Calculated mean nearest-neighbour distance and minimum direct gap of crystals of two elements

The table lists the calculated mean nearest-neighbour distance and minimum direct gap of 19 crystals of two elements, obtained with r2SCAN+rVV10 in the unnamed plane-wave code. Unlike the other columns, the mean atomic mass follows directly from the formula.

| crystal | mean nearest-neighbour distance (Å) | minimum direct gap (eV) | mean atomic mass (u) |
|---|---|---|---|
| CO2 (Cmce) | 1.1605 | 7.81 | 14.67 |
| Al2O3 (R3m) | 1.8619 | 5.06 | 20.39 |
| Sc2O3 (R-3) | 2.0531 | 4.70 | 27.58 |
| HfO2 (P2_1/c) | 2.0722 | 4.67 | 70.16 |
| ZrO2 (rutile) | 2.0985 | 4.12 | 41.07 |
| CaH2 (fluorite) | 2.3373 | 3.43 | 14.03 |
| Se2C (Pa-3) | 1.6923 | 2.70 | 56.65 |
| Ge3N4 (P6_3/m) | 1.8309 | 2.69 | 39.13 |
| Se2C (Pna2_1) | 1.6927 | 2.50 | 56.65 |
| Se2C (Pnma) | 1.6934 | 2.39 | 56.65 |
| TiO2 (rutile) | 1.9460 | 2.22 | 26.62 |
| HfSe2 (CdI2 type) | 2.6686 | 1.77 | 112.14 |
| GaP (wurtzite) | 2.3514 | 1.74 | 50.35 |
| WSe2 (R3m) | 2.5305 | 1.70 | 113.93 |
| CoCl3 (P3_212) | 2.2386 | 1.70 | 41.32 |
| Nb2S5 (Pmmn) | 2.2583 | 1.09 | 49.44 |
| SiGe3 (P-4m2) | 2.4123 | 0.84 | 61.49 |
| InSe (P-6m2) | 2.6439 | 0.80 | 96.90 |
| Si2Ge (I-4m2) | 2.3753 | 0.75 | 42.93 |

The mean nearest-neighbour distance is largest for HfSe2 (2.6686 Å) and smallest for CO2 (1.1605 Å). A larger mean nearest-neighbour distance mostly goes with a smaller minimum direct gap. Sc2O3 runs against this tendency: its mean nearest-neighbour distance is larger than that of Se2C (Pna2_1) (2.0531 Å vs. 1.6927 Å), but its minimum direct gap is larger (4.70 eV vs. 2.50 eV). The same holds for HfO2 and Se2C (Pnma): although the mean nearest-neighbour distance of HfO2 (2.0722 Å) is larger than that of Se2C (Pnma) (1.6934 Å), the minimum direct gap of HfO2 (4.67 eV) is larger than that of Se2C (Pnma) (2.39 eV).